The table lists 12 crystals that contain iridium. For each, it gives the volume per atom and density. All values were calculated with PBE in VASP 6.6.1.

| crystal | structure | volume per atom (Å³) | density (g/cm³) |
|---|---|---|---|
| Sc3Ir | ReO3 type | 33.31 | 4.08 |
| Ba2Ir | P6/mmm | 29.66 | 8.71 |
| CsLiIr | P4/nmm | 28.32 | 6.49 |
| Al4Ir | Pm | 26.70 | 3.73 |
| IrSi4Ge2 | P4/mmm | 19.76 | 5.40 |
| PdIrSi4 | Cmmm | 18.74 | 6.07 |
| Ta4IrGe | F-43m | 18.27 | 14.98 |
| IrRu2 | fluorite | 16.88 | 12.93 |
| Li3YPdIr3 | R-3m | 15.19 | 10.84 |
| Ir2Ru | CdI2 type | 14.27 | 18.83 |
| Be2Ir | P4/mmm | 12.61 | 9.23 |
| IrC | zinc blende | 12.42 | 13.65 |

The density tends to go against the volume per atom. Crystals whose volume per atom is larger mostly have a density that is lower. Ta4IrGe and Be2Ir break this trend. Ta4IrGe has the larger volume per atom of the two, 18.27 Å³ against 12.61 Å³. Yet its density is higher: 14.98 g/cm³ against 9.23 g/cm³. Heavier atoms explain why Ta4IrGe is denser than Be2Ir. The mean atomic mass of Ta4IrGe is 164.8 u. That of Be2Ir is 70.1 u. This holds even though Ta4IrGe has the larger volume per atom. Density is mean atomic mass over volume per atom. The top value of the volume per atom belongs to Sc3Ir: 33.31 Å³. The bottom value belongs to IrC: 12.42 Å³.